### Maximum atomic spin moments of crystals of space group R-3

We calculated the maximum atomic spin moments of 8 crystals of space group R-3 with PBE, using CP2K. The table collects the results. Structure relaxation was done separately, with PBEsol. The column with the mean atomic mass needs no calculation. The formula fixes it.

| crystal | max. spin moment of an atom (μB) | mean atomic mass (u) |
|---|---|---|
| MgMn4S6 | 3.6 | 39.67 |
| La2AlFeO6 | 4.1 | 45.66 |
| La2ScTiO6 | 0.8 | 46.66 |
| CoSnO3 | 2.7 | 45.13 |
| MnGeO3 | 4.8 | 35.11 |
| NiMo6Se8 | 0.4 | 84.41 |
| TiNiO3 | 1.5 | 30.91 |
| La2TiInO6 | 0.9 | 53.65 |

Crystals with a higher mean atomic mass mostly have a smaller maximum atomic spin moment. La2AlFeO6 and TiNiO3 go against this. La2AlFeO6 has the higher mean atomic mass, 45.66 u to 30.91 u, while its maximum atomic spin moment of 4.1 μB is larger than the 1.5 μB of TiNiO3. Split the table: 3 crystals contain titanium. Their mean maximum atomic spin moment is 1.1 μB, against 3.1 μB for the rest.